The table below lists the lattice parameter a and minimum optical phonon frequency of 6 crystals of space group Cmm2 that contain selenium, which we calculate with PBEsol in the unnamed code.

| crystal | a (Å) | min. optical phonon at Γ (cm⁻¹) |
|---|---|---|
| Zn2Cd3Hg3Se8 | 8.47 | 21.66 |
| ZnCd3Se2S2 | 8.22 | 45.53 |
| MgCd3Se2S2 | 8.36 | 45.05 |
| BeCd3Se2S2 | 8.00 | 47.39 |
| Zn2Hg3Pb3Se8 | 8.75 | -25.54 |
| Mg3Zn2Hg3Se8 | 8.40 | 20.73 |

The lattice parameter a ranges from 8.00 Å for BeCd3Se2S2 to 8.75 Å for Zn2Hg3Pb3Se8. The lattice parameter a and the minimum optical phonon frequency largely run against each other: a larger lattice parameter a usually comes with a lower minimum optical phonon frequency.

An exception is Zn2Cd3Hg3Se8: its lattice parameter a of 8.47 Å is larger than that of Mg3Zn2Hg3Se8 (8.40 Å), while its minimum optical phonon frequency of 21.66 cm⁻¹ is higher than that of Mg3Zn2Hg3Se8 (20.73 cm⁻¹). The 3 crystals that contain sulfur have a mean lattice parameter a of 8.19 Å, the others a mean of 8.54 Å. A negative value in this table stands for an imaginary frequency, and it indicates that the structure does not remain stable in this form.